I computed the volume per atom and formation energy for 12 crystals that contain carbon with MACE-MPA-0, using MACE 0.3.16, and collect the results in the following table.

| crystal | structure | volume per atom (Å³) | formation energy (eV/atom) |
|---|---|---|---|
| Ca4TeCI2 | C2/m | 30.034 | -1.068 |
| CdSiSeC | P3m1 | 19.879 | 0.459 |
| SiSn3C2 | P3m1 | 19.014 | 0.417 |
| Sc5MnAl2C2 | I4/mmm | 17.016 | -0.501 |
| Zr3Ti3C4 | P3m1 | 14.328 | -0.673 |
| YNbC2 | R-3m | 13.364 | -0.467 |
| Zr3TaC4 | Pm-3m | 12.594 | -0.828 |
| ZrTaC2 | Fd-3m | 12.014 | -0.827 |
| HfMoCN | P-6 | 11.889 | -0.557 |
| MoC | P6_3mc | 11.828 | 0.330 |
| SiC | Pmma | 10.721 | 0.164 |
| CrW2CN2 | Amm2 | 9.441 | -0.202 |

The volume per atom and the formation energy do not appear to be related in any clear way here. The volume per atom is nearly the same for ZrTaC2 and MoC (12.014 Å³ and 11.828 Å³), yet their formation energies differ clearly: -0.827 eV/atom and 0.330 eV/atom.